Distance to the site's neighbours and density of states near the Fermi level of gallium-doped crystals

We report the distance to the site's neighbours and density of states near the Fermi level of 15 gallium-doped crystals, calculated at the GFN1-xTB level with tblite 0.8.0.

```
crystal,crystal structure,defect,mean distance to neighbours (Å),DOS within 0.4 eV of the Fermi level (states/eV per atom)
Si5GeSnC5,P3m1,"Ga-doped, cell of 36 atoms",2.16,0.035
Si3Ge3C2,R3m,"Ga-doped, cell of 32 atoms",2.43,0.092
SiGe4C5,Cm,"Ga-doped, cell of 30 atoms",2.11,0.094
Ge7Sn,R3m,"Ga-doped, cell of 32 atoms",2.50,0.117
SiGe6Sn,P3m1,"Ga-doped, cell of 32 atoms",2.54,0.123
Si4PbC5,R3m,"Ga-doped, cell of 40 atoms",2.11,0.125
Si3Ge4Sn,P3m1,"Ga-doped, cell of 32 atoms",2.50,0.130
Ge9Sn,R3m,"Ga-doped, cell of 30 atoms",2.56,0.134
SiC,Pmm2,"Ga-doped, +2.4% biaxial strain in the (010) plane, cell of 32 atoms",2.11,0.136
Si3Ge6Sn,R3m,"Ga-doped, cell of 30 atoms",2.56,0.146
SiGe4C,P3m1,"Ga-doped, cell of 24 atoms",2.47,0.190
SiGe6C,P3m1,"Ga-doped, cell of 32 atoms",2.48,0.194
Si3C,P-4m2,"Ga-doped, +1.2% biaxial strain in the (001) plane, cell of 32 atoms",2.44,0.227
NbSi3C4,P3m1,"Ga-doped, cell of 32 atoms",2.09,0.310
Ti2CuS4,spinel,"Ga-doped, cell of 28 atoms",2.31,1.176
```

Across these crystals, the distance to the site's neighbours gives little guide to the density of states near the Fermi level. The 12 crystals that contain silicon have a mean density of states near the Fermi level of 0.150 states/eV per atom, compared with 0.476 states/eV per atom for the rest.